7 films with (0001) faces listed. Their mean nearest-neighbour distance and surface energy were calculated with PET-OMAD-S, run in UPET 0.3.1.

```
crystal       crystal structure    film  mean nearest-neighbour distance (Å)  surface energy (J/m²)
Li2AgP(0001)           P6_3/mmc   7.7 Å                                2.500                    0.4
Ga3Pt2(0001)              P-3m1  15.8 Å                                2.549                    1.1
Ti3In(0001)            P6_3/mmc   7.1 Å                                2.835                    1.8
TiC(0001)              P6_3/mmc  12.9 Å                                2.066                    1.9
Ge3N4(0001)              P6_3/m   7.7 Å                                1.794                    2.1
Rh3W(0001)             P6_3/mmc   8.8 Å                                2.557                    2.4
Ru3W(0001)             P6_3/mmc   4.3 Å                                2.507                    2.6
```

Mean nearest-neighbour distance shows no clear dependence on surface energy in these rows.